## Crystals of space group Pm: density and minimum optical phonon frequency

Calculations with SevenNet-l3i5 in SevenNet provided the density and minimum optical phonon frequency of 12 crystals of space group Pm, which are summarized in the table below.

| crystal | density (g/cm³) | min. optical phonon at Γ (cm⁻¹) |
|---|---|---|
| Sc3AlO6 | 3.6 | -72.6 |
| Mg3PbTe2Se2 | 4.3 | 15.2 |
| PtIrSiGe | 12.9 | 35.3 |
| Ni2Cu3AgSn2 | 9.2 | 46.0 |
| PtRuSiGe | 10.9 | 54.3 |
| Ga3InAs2N2 | 5.7 | 59.5 |
| TiCo3Ru3Mo | 9.9 | 64.7 |
| NbCo3Ru3Mo | 10.4 | 65.1 |
| Ni2PdPtGe4 | 9.7 | 73.8 |
| Ni3PtGe4 | 9.5 | 79.0 |
| TiTaNbC3 | 9.0 | 103.4 |
| Zr2TiWSi4 | 6.8 | 113.7 |

The highest minimum optical phonon frequency in the table belongs to Zr2TiWSi4, at 113.7 cm⁻¹, and the lowest to Sc3AlO6, at -72.6 cm⁻¹. Comparing the minimum optical phonon frequency with the density across the table reveals no consistent pattern. If the table is split into the 3 crystals that contain titanium and the remainder, the mean minimum optical phonon frequency is 93.9 cm⁻¹ in the first group and 39.5 cm⁻¹ in the second.

Imaginary phonon frequencies are reported here as negative values. If the table contains any, the structure in this form is not stable. Calculations of this kind do not show whether all of these crystals can be made, and some of them exist only on paper.